Table of band gap and ionisation energy for single layers

The table lists the band gap and ionisation energy of 8 single layers, calculated with rev-vdW-DF2 in VASP. The geometries come from an earlier relaxation with r2SCAN.

```
crystal,band gap (eV),ionisation energy (eV)
Hf4Te3SeS4,0.19,5.208
Hf2TeSeS2,0.48,5.558
Hf4TeSe3S4,0.58,5.724
GeBiSbSe4,0.61,5.619
GeBiSbS4,0.62,5.852
GeBiSbTe4,0.84,5.210
HfSeS,0.88,6.046
Mg2Br3Cl,3.47,6.844
```

The highest ionisation energy in the table belongs to Mg2Br3Cl, the lowest ionisation energy to Hf4Te3SeS4. Crystals with a higher ionisation energy tend to have a larger band gap as well, though not without exception. Compare Hf4TeSe3S4 and GeBiSbTe4: the first has the higher ionisation energy, 5.724 eV against 5.210 eV, but its band gap is smaller, 0.58 eV against 0.84 eV. The mean ionisation energy is 5.425 eV for the 4 crystals that contain tellurium and 6.090 eV for the others.